Logged here are 10 crystals that contain sulfur with their Debye temperature, minimum direct gap and density, computed at the r2SCAN+rVV10 level using VASP.

```
crystal,structure,elastic Debye temperature (K),minimum direct gap (eV),density (g/cm³)
LaHS,P4/nmm,366.33,0.326,5.3
SnS2,Fd-3m,310.94,1.547,4.4
SnS2,I-42d,191.15,2.150,3.8
CdHgSeS,Pmm2,162.45,0.293,6.5
SnS,Pnma,232.25,1.277,5.1
CdS,rock salt,317.00,2.376,6.0
Cd4Se3S,P3m1,181.09,1.090,5.4
MgCdSeS,Pmm2,232.65,2.139,4.0
LuHS,P4/nmm,391.86,0.662,8.1
Cd2SeS,P-4m2,192.00,1.188,5.2
```

Sorting by density does not bring the Debye temperature into any recognisable order here. Of the crystals listed, 4 contain selenium. Their mean Debye temperature is 192.05 K, whilst the others come to 301.59 K.